This page collects calculated values of elastic constant C11, Debye temperature and Poisson's ratio for 10 crystals that contain calcium. All calculations were carried out in the unnamed code with LDA.

<table>
<tr><th>crystal</th><th>C11 (GPa)</th><th>elastic Debye temperature (K)</th><th>Poisson's ratio</th></tr>
<tr><td>CaCoNiSn2 (I-4m2)</td><td>115.7</td><td>207.8</td><td>0.401</td></tr>
<tr><td>CaZnO2 (P3m1)</td><td>147.3</td><td>330.9</td><td>0.402</td></tr>
<tr><td>CaMoO4 (I4_1/a)</td><td>165.3</td><td>420.1</td><td>0.323</td></tr>
<tr><td>CaSiF6 (Fm-3m)</td><td>204.6</td><td>467.8</td><td>0.328</td></tr>
<tr><td>CaCoNiSi2 (I-4m2)</td><td>207.0</td><td>497.1</td><td>0.279</td></tr>
<tr><td>CaBiAsO6 (P312)</td><td>251.8</td><td>424.4</td><td>0.293</td></tr>
<tr><td>Ca2TiRuO6 (P4/mmm)</td><td>326.5</td><td>658.1</td><td>0.308</td></tr>
<tr><td>CaSn2PbO6 (P4/mmm)</td><td>335.6</td><td>492.3</td><td>0.281</td></tr>
<tr><td>SrCaSn2O6 (P4/mmm)</td><td>343.6</td><td>559.4</td><td>0.273</td></tr>
<tr><td>CaTi2PbO6 (P4/mmm)</td><td>371.5</td><td>609.9</td><td>0.273</td></tr>
</table>

There is a general tendency for the elastic constant C11 to decrease as the Poisson's ratio increases, with some departures from it. Ca2TiRuO6 and CaCoNiSi2 run counter to this tendency. Ca2TiRuO6 has the higher Poisson's ratio of the two, 0.308 against 0.279, but a higher elastic constant C11, 326.5 GPa against 207.0 GPa. For CaCoNiSi2 the Poisson's ratio is 0.279 and the elastic constant C11 207.0 GPa. For CaSn2PbO6 the values are 0.281 and 335.6 GPa, so only the elastic constant C11 differs appreciably.